This table contains 6 aluminium vacancies together with their maximum shift of a host atom and outward shift of the neighbours, each calculated with r2SCAN as implemented in VASP.

```json
[
  {"crystal": "Al2InBP4", "crystal structure": "P3m1", "defect": "Al vacancy (site 2 of 2), cell of 31 atoms", "max. shift of a host atom (Å)": 0.2, "mean outward shift of neighbours (Å)": 0.0},
  {"crystal": "Al5Ga3As8", "crystal structure": "Cm", "defect": "Al vacancy (site 4 of 4), cell of 31 atoms", "max. shift of a host atom (Å)": 0.1, "mean outward shift of neighbours (Å)": -0.1},
  {"crystal": "Al4SbAs2P", "crystal structure": "P3m1", "defect": "Al vacancy (next to 4 As), cell of 31 atoms", "max. shift of a host atom (Å)": 0.1, "mean outward shift of neighbours (Å)": -0.1},
  {"crystal": "InAlSb2", "crystal structure": "R3m", "defect": "Al vacancy, cell of 27 atoms", "max. shift of a host atom (Å)": 0.6, "mean outward shift of neighbours (Å)": -0.2},
  {"crystal": "AlGa2Sb2As", "crystal structure": "P3m1", "defect": "Al vacancy, cell of 23 atoms", "max. shift of a host atom (Å)": 0.3, "mean outward shift of neighbours (Å)": -0.2},
  {"crystal": "Al6GaSb2As5", "crystal structure": "R3m", "defect": "Al vacancy (site 2 of 6), cell of 41 atoms", "max. shift of a host atom (Å)": 0.4, "mean outward shift of neighbours (Å)": -0.3}
]
```

The largest outward shift of the neighbours in the table is found for the Al vacancy in Al2InBP4, with 0.0 Å. The smallest outward shift of the neighbours is that of the Al vacancy in Al6GaSb2As5, with -0.3 Å. For most pairs of crystals in the table, the one with the larger maximum shift of a host atom has the smaller outward shift of the neighbours. Compared with the Al vacancy in Al5Ga3As8, the Al vacancy in Al2InBP4 has a larger maximum shift of a host atom (0.2 Å against 0.1 Å) and nevertheless a larger outward shift of the neighbours (0.0 Å against -0.1 Å). The mean outward shift of the neighbours is -0.2 Å over the 3 entries that contain gallium and -0.1 Å over all other entries.